For 11 crystals of space group R-3m, we calculated the band gaps with WC in SIESTA, and the results are gathered in the table below. We take the crystal structures as relaxed earlier with r2SCAN. Unlike the other columns, the mean atomic mass needs no calculation of the crystal. The formula fixes it.

```
crystal      mean atomic mass (u)  band gap (eV)
K2CaC2O6                       22            4.4
ZnCd3Se4                       90            0.0
NaNbN2                         36            1.0
InAgO2                         64            0.2
LaZnPO                         63            1.2
NaCoO2                         28            0.8
K2SrC2O6                       26            4.0
Ta7Co6                        125            0.0
Cs4CdNi3F12                    52            1.2
K2MgC2O6                       20            4.0
Zr2AlRh4Sb                     93            0.0
```

There is a general tendency for the band gap to be smaller in crystals whose mean atomic mass is higher. Compare LaZnPO with NaCoO2. Although the mean atomic mass of LaZnPO (63 u) is higher than that of NaCoO2 (28 u), the band gap of LaZnPO (1.2 eV) is larger than that of NaCoO2 (0.8 eV).

If we separate out the 3 crystals that contain carbon, their band gap averages 4.1 eV. For the rest, the average is 0.6 eV. For K2MgC2O6 4.0 eV, K2CaC2O6 4.4 eV, K2SrC2O6 4.0 eV, which differ only in one element from the same group, there is no consistent rise or fall in the band gap.